The table lists minimum direct gap, mean nearest-neighbour distance and ionisation energy for 12 films with (110) faces that contain selenium. All values were calculated with r2SCAN in the unnamed plane-wave code.

| crystal | crystal structure | film | minimum direct gap (eV) | mean nearest-neighbour distance (Å) | ionisation energy (eV) |
|---|---|---|---|---|---|
| Rb2Se(110) | antifluorite | 17.2 Å | 2.1 | 3.4277 | 3.479 |
| HfCu2Se3(110) | C2/m | 11.2 Å | 1.1 | 2.4016 | 5.468 |
| PbSe(110) | rock salt | 8.6 Å | 1.5 | 2.8609 | 4.815 |
| HgCdSe2(110) | Pmn2_1 | 11.4 Å | 1.0 | 2.6054 | 5.707 |
| CdSe(110) | rock salt | 8.0 Å | 0.4 | 2.6620 | 5.253 |
| BaSe(110) | rock salt | 13.9 Å | 2.2 | 3.2140 | 4.031 |
| Pb7Se2S5(110) | C2/m | 8.2 Å | 1.5 | 2.7409 | 4.896 |
| Sn3TeSe3S2(110) | – | 8 Å, Te at the surface | 0.6 | 2.5958 | 5.545 |
| BiAsSe(110) | Pnma | 3.5 Å | 0.6 | 2.5596 | 5.190 |
| Cd2SeS(110) | P4/mmm | 11.0 Å | 1.3 | 2.7062 | 5.395 |
| Pb2SeS(110) | P4mm | 18.4 Å | 1.3 | 2.8032 | 4.630 |
| InAgSe2(110) | I-42d | 6.6 Å | 1.8 | 2.5575 | 5.908 |

Sorting by mean nearest-neighbour distance roughly reverses the order by ionisation energy. The crystals with a larger mean nearest-neighbour distance mostly show a lower ionisation energy. HgCdSe2(110) goes against this trend. Its mean nearest-neighbour distance is larger than that of HfCu2Se3(110), 2.6054 Å against 2.4016 Å. Yet its ionisation energy is higher, 5.707 eV against 5.468 eV. One more case is Cd2SeS(110) against BiAsSe(110). For mean nearest-neighbour distance, Cd2SeS(110) has 2.7062 Å and BiAsSe(110) has 2.5596 Å. For ionisation energy, Cd2SeS(110) has 5.395 eV and BiAsSe(110) has 5.190 eV. Cd2SeS(110) thus combines the larger mean nearest-neighbour distance with the higher ionisation energy. Rb2Se(110) has the largest mean nearest-neighbour distance in the table: 3.4277 Å. HfCu2Se3(110) has the smallest: 2.4016 Å.